Calculations with PBEsol in GPAW gave lattice parameter c and product of resistivity and mean free path for 7 crystals of space group R-3m that contain molybdenum, as tabulated below.

| crystal | c (Å) | resistivity × mean free path (×10⁻¹⁶ Ω m²) |
|---|---|---|
| Ta2Mo3 | 13.894 | 8.93 |
| VMoC2 | 14.708 | 6.01 |
| MoB2 | 20.786 | 8.54 |
| Ti2Mo3 | 13.739 | 10.59 |
| Nb2Mo3 | 13.808 | 7.12 |
| ZrMoGe2 | 18.057 | 16.09 |
| W4Mo | 13.649 | 7.78 |

The data show no consistent pattern between product of resistivity and mean free path and lattice parameter c. Of all entries, ZrMoGe2 shows the largest product of resistivity and mean free path and VMoC2 the smallest: 16.09 ×10⁻¹⁶ Ω m² against 6.01 ×10⁻¹⁶ Ω m².